### Computed formation energy and band gap for a set of crystals of space group I2_12_12_1

Using GPAW with r2SCAN, I calculated the formation energy and band gap of 11 crystals of space group I2_12_12_1, and these are the values. The mean atomic mass is not a calculated result but follows from the formula.

| crystal | formation energy (eV/atom) | mean atomic mass (u) | band gap (eV) |
|---|---|---|---|
| ScAgTeS | -1.05 | 78 | 1.4 |
| HfSnS4 | -1.01 | 71 | 0.9 |
| InCuSeS | -0.61 | 72 | 0.2 |
| Sr2Au3PdGe4 | -0.57 | 116 | 0.0 |
| ZnGeAsP | -0.26 | 61 | 1.2 |
| ZnSnSbAs | -0.17 | 95 | 0.0 |
| ZnSiSbAs | -0.12 | 73 | 0.7 |
| ZnGeSbP | -0.11 | 73 | 0.4 |
| CdSiSbAs | -0.07 | 84 | 0.5 |
| SiGe | 0.01 | 50 | 0.7 |
| HgSiSbAs | 0.05 | 106 | 0.0 |

Along ZnSiSbAs 0.7 eV, CdSiSbAs 0.5 eV, HgSiSbAs 0.0 eV, one element goes down a group of the periodic table and the band gap goes down throughout. As a tendency, the crystals whose mean atomic mass is higher have a smaller band gap. An exception to this tendency: ScAgTeS has a mean atomic mass of 78 u, above the 50 u of SiGe, but its band gap (1.4 eV) is larger than that of SiGe (0.7 eV). HfSnS4 and InCuSeS are almost equal in mean atomic mass, at 71 u and 72 u. Their band gaps, 0.9 eV and 0.2 eV, are clearly apart.